Results for crystals that contain magnesium, band gaps

With MS2 in VASP 6.6.1, the band gaps were calculated for 15 crystals that contain magnesium. The results are listed in the table. A separate method, PBE, was used earlier to relax the structures. The mean atomic mass is not a result of the calculations. It follows from the formula.

```
crystal               mean atomic mass (u)  band gap (eV)
MgCoO2 (Pmmm)                         28.8          0.000
MgZrAl2O6 (R32)                       26.5          4.019
MgF2 (Pnma)                           20.8          6.443
MgSiN2 (Pna2_1)                       20.1          4.294
Mg2SeS (P3m1)                         39.9          3.425
MgCu3O4 (P-43m)                       34.9          0.000
MgO (rock salt)                       20.2          4.847
MgPbSeS (Pmm2)                        85.6          0.410
Mg5ZnO6 (P2/m)                        23.6          3.628
Mg4SiSn3As8 (P3m1)                    67.6          0.000
MgZnCd2Te4 (Cm)                      103.1          1.337
MgZn5Cd2S8 (P3m1)                     52.0          1.988
MgCdSe2 (P6_3mc)                      73.7          1.669
Mg2Zn5CdSe8 (R3m)                     70.0          1.350
Ba3Mg2Zr3Sb10 (Amm2)                 108.4          0.000
```

In most cases, a larger band gap goes with a lower mean atomic mass. Exceptions may occur. MgCdSe2 is an exception. Its band gap is larger than that of MgCoO2 (1.669 eV against 0.000 eV). Yet its mean atomic mass, 73.7 u, is higher than that of MgCoO2, 28.8 u.